In GPAW, with PBE+D3, the minimum direct gaps were calculated for 6 crystals that contain caesium, and the table reports the results. Structures used here come from an earlier relaxation with PBEsol. From the formula alone follows the mean atomic mass, which is therefore not a calculated quantity.

| crystal | structure | mean atomic mass (u) | minimum direct gap (eV) |
|---|---|---|---|
| CsPbI3 | cubic perovskite | 144 | 1.22 |
| CsLiSnN2 | P-4m2 | 57 | 0.87 |
| CsPbF3 | cubic perovskite | 79 | 2.65 |
| CsPbCl3 | cubic perovskite | 89 | 1.91 |
| CsPbBr3 | cubic perovskite | 116 | 1.49 |
| Cs2Sn2Br3Cl3 | P4mm | 85 | 0.76 |

The largest minimum direct gap in the table belongs to CsPbF3 (2.65 eV), the smallest to Cs2Sn2Br3Cl3 (0.76 eV). No clear link between the minimum direct gap and the mean atomic mass appears among these crystals. Down one group of the periodic table, the series CsPbF3 2.65 eV, CsPbCl3 1.91 eV, CsPbBr3 1.49 eV, CsPbI3 1.22 eV shows a minimum direct gap that decreases at each step.